For this exercise I calculated the maximum shift of a host atom and outward shift of the neighbours of 11 oxygen vacancies in crystals that contain oxygen with PBEsol, running VASP, and collected the results in the table below.

| crystal | crystal structure | defect | max. shift of a host atom (Å) | mean outward shift of neighbours (Å) |
|---|---|---|---|---|
| Sr2HfRuO6 | I4/m | O vacancy (6-fold site), cell of 29 atoms | 0.121 | 0.00 |
| K2TaNbO6 | P4/mmm | O vacancy (next to 2 Nb), cell of 29 atoms | 0.176 | 0.18 |
| IrO2 | rutile | O vacancy, cell of 23 atoms | 0.200 | -0.13 |
| HfTi2GeO8 | Cmm2 | O vacancy (site 2 of 4), cell of 23 atoms | 0.237 | 0.08 |
| Ba2SrTi3O9 | P4mm | O vacancy (site 4 of 6), cell of 29 atoms | 0.271 | 0.27 |
| RbKSn2O3 | R-3m | O vacancy, cell of 27 atoms | 0.294 | -0.29 |
| Si2CSO | Cc | O vacancy, cell of 29 atoms | 0.294 | -0.24 |
| Zn3CdO4 | P3m1 | O vacancy (site 3 of 4), cell of 31 atoms | 0.328 | -0.15 |
| AlGaO3 | R32 | O vacancy (site 1 of 2), cell of 39 atoms | 0.330 | -0.10 |
| RuBiO3 | R3c | O vacancy, cell of 29 atoms | 0.460 | -0.18 |
| SiO2 | P3_121 | O vacancy, cell of 26 atoms | 0.681 | -0.32 |

As a rule, where the outward shift of the neighbours is larger, the maximum shift of a host atom is smaller. Not every pair fits. The maximum shift of a host atom of the O vacancy in Ba2SrTi3O9 is larger than that of the O vacancy in Sr2HfRuO6 (0.271 Å against 0.121 Å), although the outward shift of the neighbours of the O vacancy in Ba2SrTi3O9 is larger (0.27 Å against 0.00 Å). The largest maximum shift of a host atom in the table belongs to the O vacancy in SiO2 (0.681 Å), the smallest to the O vacancy in Sr2HfRuO6 (0.121 Å).